Computed density of states near the Fermi level and maximum atomic spin moment of crystals of the Cu3Au type

The table lists density of states near the Fermi level and maximum atomic spin moment for 9 crystals of the Cu3Au type. I calculated every value with r2SCAN, running the unnamed code.

| crystal | DOS within 0.2 eV of the Fermi level (states/eV per atom) | max. spin moment of an atom (μB) |
|---|---|---|
| TiCu3 | 1.199 | 0.97 |
| CoCu3 | 0.429 | 1.79 |
| CoAg3 | 0.308 | 2.03 |
| CoAu3 | 0.330 | 2.06 |
| GaFe3 | 0.389 | 2.60 |
| VAu3 | 0.755 | 2.86 |
| Fe3As | 0.391 | 2.91 |
| MnCo3 | 0.753 | 3.51 |
| MnFe3 | 0.631 | 3.57 |

MnFe3 has the largest maximum atomic spin moment in the table, at 3.57 μB, and TiCu3 the smallest, at 0.97 μB. The maximum atomic spin moment and the density of states near the Fermi level don't seem to be related in any clear way here.